## Point defects in crystals that contain germanium compared by substitution energy, density of states near the Fermi level and distance to the site's neighbours

We calculated the substitution energy, density of states near the Fermi level and distance to the site's neighbours of 9 point defects in crystals that contain germanium with PBEsol, using VASP 6.6.1, and collected the results in the table below.

| crystal | crystal structure | defect | substitution energy (eV) | DOS within 0.4 eV of the Fermi level (states/eV per atom) | mean distance to neighbours (Å) |
|---|---|---|---|---|---|
| Ni2Ge | P6_3/mmc | Si-doped, cell of 36 atoms | −0.69 | 0.56 | 2.470 |
| LaAl2Ge2 | P-3m1 | Zn-doped, cell of 30 atoms | −0.03 | 0.35 | 2.563 |
| Ru2SiGe | P4/mmm | Cu-doped, cell of 32 atoms | 0.54 | 0.27 | 2.614 |
| WSiGe | I4mm | Sn-doped, cell of 27 atoms | 1.19 | 0.20 | 2.731 |
| WMoSi3Ge | P4mm | In-doped, cell of 24 atoms | 1.53 | 0.20 | 2.731 |
| Pd6Si2Ge | P-62m | Au-doped, cell of 27 atoms | 0.76 | 0.18 | 2.782 |
| Ge | diamond | P-doped, cell of 32 atoms | 0.60 | 0.13 | 2.422 |
| SiGe2Sn | P3m1 | Ga-doped, cell of 36 atoms | −0.14 | 0.11 | 2.490 |
| Si4GeC3 | Pmm2 | N-doped, cell of 32 atoms | −1.47 | 0.10 | 2.012 |

The distance to the site's neighbours and the substitution energy mostly move together here. A crystal with a larger distance to the site's neighbours usually also has a higher substitution energy. For Zn-doped LaAl2Ge2 against P-doped Ge it works the other way: the larger distance to the site's neighbours belongs to Zn-doped LaAl2Ge2 (2.563 Å against 2.422 Å), but the substitution energy of Zn-doped LaAl2Ge2 is lower (−0.03 eV against 0.60 eV). For the distance to the site's neighbours, the range runs from 2.012 Å for N-doped Si4GeC3 up to 2.782 Å for Au-doped Pd6Si2Ge.

For the defects, we take the neutral charge state and measure energies against the pure elements as the source and sink of atoms.